We calculated the minimum direct gaps of 11 crystals of space group R3m with PBE+D2, using Quantum ESPRESSO, and collect the results in the table below. The structures entering the calculations were taken from an earlier relaxation with PBE. The mean atomic mass is included for reference and is fixed by the formula, independent of the calculations.

```
crystal     mean atomic mass (u)  minimum direct gap (eV)
Al2GaIn4P7                    57                    0.729
Zn2TeSe                       84                    0.476
Si13Ge                        31                    1.341
NaNbO3                        33                    3.427
YSc2AlN4                      33                    1.368
Al2CS                         25                    1.833
B2PN                          17                    1.370
Si3Sn                         51                    0.279
Si3Ge                         39                    1.030
AlGaIn2P4                     56                    0.812
Ga2AsP                        61                    0.721
```

The largest minimum direct gap in the table belongs to NaNbO3 (3.427 eV) and the smallest minimum direct gap to Si3Sn (0.279 eV). A higher mean atomic mass is, for most of the crystals, accompanied by a smaller minimum direct gap. For Al2GaIn4P7 and Si3Sn the trend is reversed: Al2GaIn4P7 has the higher mean atomic mass of the two (57 u against 51 u), while its minimum direct gap is larger (0.729 eV against 0.279 eV).